## Computed mean nearest-neighbour distance, band gap and density of crystals that contain oxygen

This table holds calculated mean nearest-neighbour distance, band gap and density for 10 crystals that contain oxygen. The calculations used LDA and were run in CP2K.

```json
[
  {"crystal": "LaScO3", "structure": "Pnma", "mean nearest-neighbour distance (Å)": 2.1286, "band gap (eV)": 4.092, "density (g/cm³)": 6.015},
  {"crystal": "Na4SeSO8", "structure": "F222", "mean nearest-neighbour distance (Å)": 1.7791, "band gap (eV)": 3.637, "density (g/cm³)": 3.114},
  {"crystal": "TiO2", "structure": "C2", "mean nearest-neighbour distance (Å)": 1.7954, "band gap (eV)": 3.625, "density (g/cm³)": 1.857},
  {"crystal": "TiGeO4", "structure": "Pmn2_1", "mean nearest-neighbour distance (Å)": 1.8834, "band gap (eV)": 1.604, "density (g/cm³)": 5.326},
  {"crystal": "MgTi2GeO6", "structure": "R3", "mean nearest-neighbour distance (Å)": 1.9169, "band gap (eV)": 1.469, "density (g/cm³)": 4.519},
  {"crystal": "ScAlO3", "structure": "cubic perovskite", "mean nearest-neighbour distance (Å)": 1.9283, "band gap (eV)": 1.437, "density (g/cm³)": 4.408},
  {"crystal": "ScBiO3", "structure": "P4mm", "mean nearest-neighbour distance (Å)": 2.0435, "band gap (eV)": 1.112, "density (g/cm³)": 7.248},
  {"crystal": "ZnCd5O6", "structure": "P-3m1", "mean nearest-neighbour distance (Å)": 2.2849, "band gap (eV)": 0.000, "density (g/cm³)": 8.238},
  {"crystal": "GaInBi2O6", "structure": "P-3m1", "mean nearest-neighbour distance (Å)": 2.2100, "band gap (eV)": 0.000, "density (g/cm³)": 7.944},
  {"crystal": "Zr2CO", "structure": "R-3m", "mean nearest-neighbour distance (Å)": 2.2673, "band gap (eV)": 0.000, "density (g/cm³)": 7.266}
]
```

The largest mean nearest-neighbour distance in the table belongs to ZnCd5O6 (2.2849 Å), the smallest to Na4SeSO8 (1.7791 Å). Where the density is higher, the mean nearest-neighbour distance is mostly larger too. An exception to this is TiGeO4. Its density (5.326 g/cm³) is higher than that of ScAlO3 (4.408 g/cm³), yet its mean nearest-neighbour distance (1.8834 Å) is smaller than the 1.9283 Å of ScAlO3.